The table below gives the maximum atomic spin moment, density and volume per atom of 7 crystals of four elements, calculated with r2SCAN in the unnamed code.

| crystal | max. spin moment of an atom (μB) | density (g/cm³) | volume per atom (Å³) |
|---|---|---|---|
| Cs2CoNiCl6 (P-3m1) | 2.598 | 3.667 | 26.997 |
| Cs2V2I3Br3 (P-3m1) | 2.674 | 4.421 | 37.114 |
| Ba2SrV3O9 (P-3m1) | 0.927 | 6.127 | 11.908 |
| ZrTiMo2N4 (P3m1) | 0.458 | 7.693 | 10.443 |
| BaSrCo6O8 (Immm) | 2.287 | 5.319 | 13.787 |
| TiFe2BiO6 (R3) | 3.675 | 6.645 | 11.608 |
| MgCd2CoO4 (P3m1) | 2.438 | 5.536 | 13.951 |

If we sort the table by volume per atom, Cs2V2I3Br3 comes out on top with 37.114 Å³ and ZrTiMo2N4 at the bottom with 10.443 Å³. A higher density usually goes with a smaller volume per atom in this table. This is a tendency, and it has exceptions. A counterexample is Cs2V2I3Br3, which has a higher density than Cs2CoNiCl6 (4.421 g/cm³ against 3.667 g/cm³) and still a volume per atom that is larger (37.114 Å³ against 26.997 Å³). For Cs2V2I3Br3 the volume per atom is larger than for Cs2CoNiCl6, but the atoms are also heavier, at 98.81 u on average against 59.61 u. Because density is mean atomic mass over volume per atom, the heavier atoms explain why Cs2V2I3Br3 is the denser of the two. It helps to group the crystals. Those that contain oxygen, 4 in all, have a mean volume per atom of 12.814 Å³, while the others come to 24.851 Å³.